Below are 8 films with (001) faces with their mean nearest-neighbour distance and work function. All values were calculated in GPAW at the PBEsol level.

| crystal | crystal structure | film | mean nearest-neighbour distance (Å) | work function (eV) |
|---|---|---|---|---|
| SrCaCuO3(001) | – | 12 Å, Sr at the surface | 2.08 | 2.080 |
| Ti2Zn(001) | I4/mmm | 5.4 Å | 2.69 | 4.105 |
| Al(001) | fcc | 10.0 Å | 2.84 | 4.346 |
| FeCo(001) | P2/c | 5.7 Å | 2.34 | 4.506 |
| InAs(001) | rock salt | 14.1 Å | 2.79 | 4.637 |
| PtSi(001) | Pnma | 11.8 Å | 2.41 | 4.762 |
| ReTeS(001) | F-43m | 15.1 Å | 2.46 | 4.768 |
| Ni(001) | – | 9 Å, Ni at the surface | 2.42 | 5.072 |

Between the mean nearest-neighbour distance and the work function there is no clear connection in this set.